**Log entry: ionisation energy, band gap and effective hole mass of sheets that contain selenium**

The table holds 11 sheets that contain selenium with their ionisation energy, band gap and effective hole mass, all calculated with r2SCAN using VASP. I used structures relaxed beforehand with r2SCAN+D3(BJ).

| crystal | form | ionisation energy (eV) | band gap (eV) | hole mass (mₑ) |
|---|---|---|---|---|
| WMoTeSe3 | 2 layers | 4.718 | 1.1 | 1.110 |
| BiSbTe2Se | 3 layers | 5.019 | 0.6 | 1.249 |
| MoSe2 | 3 layers | 5.227 | 1.2 | 1.010 |
| Bi2Te2Se | 2 layers | 5.370 | 0.8 | 0.576 |
| W2Se3S | single layer | 5.436 | 1.7 | 0.425 |
| Mo2TeSe2S | 2 layers | 5.472 | 1.3 | 1.827 |
| GaSe | single layer | 5.524 | 2.1 | 0.889 |
| InSe | 4 layers | 5.658 | 1.7 | 0.942 |
| ZrHf2Se2S4 | single layer | 6.308 | 1.2 | 0.241 |
| Sn3Se4S2 | single layer | 6.424 | 1.2 | 0.405 |
| Hf3SeS5 | 2 layers | 6.528 | 1.4 | 0.267 |

The ionisation energy of Hf3SeS5, 6.528 eV, is the highest ionisation energy here, while that of WMoTeSe3, 4.718 eV, is the lowest ionisation energy. The effective hole mass and the ionisation energy tend to move in opposite directions in this table, although a few rows break the pattern. I note Mo2TeSe2S as an exception. Against MoSe2, it has the larger effective hole mass (1.827 mₑ against 1.010 mₑ), while its ionisation energy is higher (5.472 eV against 5.227 eV).